## Calculated band gaps for crystals of space group P2_1/c

Here are band gaps for 13 crystals of space group P2_1/c. None of these are measured. They were calculated with LDA in VASP. The crystal structures were relaxed beforehand with PBE+D3(BJ). The mean atomic mass does not depend on the method. It follows from the formula.

```
crystal	band gap (eV)	mean atomic mass (u)
As2O3	3.6	40
TaCl5	2.6	60
PCl5	2.2	35
NaNbCl6	2.1	41
NbCl5	2.0	45
As2S3	1.4	49
AsCl5	1.2	42
CuTe2I	0.7	111
CuTe2Br	0.6	100
CuTe2Cl	0.5	89
AgF2	0.0	49
CuIrAs2I2	0.0	110
BiSe	0.0	144
```

Now a series with one element going down a group: CuTe2Cl 0.5 eV, CuTe2Br 0.6 eV, CuTe2I 0.7 eV. The band gap rises at each step. Compare band gap and mean atomic mass. In most cases, the crystal with the larger band gap has the lower mean atomic mass.

Compare TaCl5 with AsCl5. TaCl5 has the larger band gap: 2.6 eV against 1.2 eV. Its mean atomic mass is higher, though: 60 u against 42 u. Consider the 4 crystals that contain copper. On average their band gap is 0.4 eV. The remaining crystals average 1.7 eV. The band gaps here come from LDA. Such gaps are usually smaller than measured ones.